## Computed volume per atom and lattice parameter b of crystals of space group Pm that contain silicon

The table below lists the volume per atom and lattice parameter b of 8 crystals of space group Pm that contain silicon, calculated with LDA in GPAW.

| crystal | volume per atom (Å³) | b (Å) |
|---|---|---|
| Ti2PtIrSi4 | 13.775 | 3.92 |
| Si3Ge8C | 19.496 | 3.80 |
| Si7Ge | 20.014 | 3.83 |
| Ni2Pd2Si3Ge | 13.286 | 3.39 |
| SiGe10Sn | 22.931 | 4.02 |
| Pd2Pt2Si3Ge | 14.775 | 3.56 |
| Si2GeN4 | 10.973 | 2.96 |
| ZrTi3Si4 | 14.920 | 3.63 |

On the whole, the volume per atom follows the lattice parameter b: where the lattice parameter b is larger, the volume per atom is usually larger too. Compare Ti2PtIrSi4 with Si3Ge8C. The lattice parameter b is 3.92 Å for Ti2PtIrSi4 and 3.80 Å for Si3Ge8C, so it is larger for Ti2PtIrSi4, yet the volume per atom of Ti2PtIrSi4, 13.775 Å³, is smaller than the 19.496 Å³ of Si3Ge8C. Of the crystals listed, SiGe10Sn has the largest lattice parameter b, at 4.02 Å, while Si2GeN4 has the smallest, at 2.96 Å.